### Computed net spin moment per atom and band gap, crystals of three elements

Entries: 10 crystals of three elements. Columns: net spin moment per atom and band gap, as calculated with PBE+U in GPAW. Before these runs, all structures were relaxed using PBE. The atomic mass column is taken from the formula and was not calculated.

| crystal | structure | net moment per atom (μB) | mean atomic mass (u) | band gap (eV) |
|---|---|---|---|---|
| FeCo3Te8 | R-3 | 0.40 | 104.45 | 0.00 |
| MgCuO2 | R-3m | 0.25 | 29.96 | 0.00 |
| CuSnF6 | R-3 | 0.12 | 37.03 | 0.00 |
| LiNiF4 | Cmmm | 0.50 | 23.60 | 2.25 |
| NiAgF4 | Cmmm | 0.17 | 40.43 | 0.00 |
| FeCo3Se8 | R-3 | 0.41 | 72.03 | 0.00 |
| VWO4 | I-4m2 | 0.43 | 49.80 | 0.00 |
| CoSnO3 | R3c | 0.60 | 45.13 | 0.46 |
| FeCo3S8 | R-3 | 0.42 | 40.76 | 0.00 |
| MgCuO2 | P3m1 | 0.25 | 29.96 | 0.00 |

The net spin moment per atom spans 0.12 μB (CuSnF6) to 0.60 μB (CoSnO3). Where the band gap is larger, the net spin moment per atom is larger in most cases. The comparison between LiNiF4 and CoSnO3 breaks the pattern. The band gap is 2.25 eV for LiNiF4 and 0.46 eV for CoSnO3, but the net spin moment per atom of LiNiF4, 0.50 μB, is smaller than the 0.60 μB found for CoSnO3. The net spin moment per atom drops steadily down the group: FeCo3S8 0.42 μB, FeCo3Se8 0.41 μB, FeCo3Te8 0.40 μB. The 3 crystals that contain copper have a mean net spin moment per atom of 0.21 μB. The others average 0.42 μB.